Calculated mean nearest-neighbour distance and formation energy for crystals of space group P2/m

The mean nearest-neighbour distance and formation energy shown for these 11 crystals of space group P2/m come from r2SCAN calculations run in VASP 6.6.1.

```
crystal,mean nearest-neighbour distance (Å),formation energy (eV/atom)
Hf3NbO8,2.057,-3.58
ZrHfTi6N8,2.147,-1.95
HfTaNb2N4,2.199,-1.35
ZrHfTe2Se2,2.748,-1.29
Mg2ZnCd3Se6,2.648,-0.87
Ta2S5,2.380,-0.76
HfMoTe2Se2,2.659,-0.68
Ti2NbSi2Ge,2.576,-0.46
Pt3SnTe8,2.732,-0.36
Sn4TeSeS2,2.943,-0.36
Sn6Te5Se,3.125,-0.28
```

Where the mean nearest-neighbour distance is larger, the formation energy is usually higher as well. Compared with Ti2NbSi2Ge, ZrHfTe2Se2 has the larger mean nearest-neighbour distance (2.748 Å against 2.576 Å) and still the lower formation energy (−1.29 eV/atom against −0.46 eV/atom). Of the crystals listed, Sn6Te5Se has the largest mean nearest-neighbour distance, at 3.125 Å, and Hf3NbO8 the smallest, at 2.057 Å.